# Data on crystals of space group I-42m that contain tellurium: lattice parameter a, band gap and formation energy

This table collects calculated lattice parameter a, band gap and formation energy for 6 crystals of space group I-42m that contain tellurium, obtained with r2SCAN as implemented in GPAW. From the formula alone follows the mean atomic mass, so this column is not a calculated result.

| crystal | mean atomic mass (u) | a (Å) | band gap (eV) | formation energy (eV/atom) |
|---|---|---|---|---|
| Li2HgSiTe4 | 94 | 6.230 | 1.181 | -0.546 |
| Zn2GaCuTe4 | 97 | 6.062 | 1.177 | -0.465 |
| Ca2GaCuTe4 | 90 | 6.368 | 1.089 | -0.888 |
| Li2CdGeTe4 | 89 | 6.265 | 1.087 | -0.605 |
| ZnCu2SiTe4 | 91 | 5.969 | 0.494 | -0.241 |
| CoCu2GeTe4 | 96 | 5.967 | 0.000 | -0.119 |

In this table, formation energy and lattice parameter a put the crystals in exactly opposite orders. Of all entries, Ca2GaCuTe4 has the largest lattice parameter a (6.368 Å) and CoCu2GeTe4 the smallest (5.967 Å).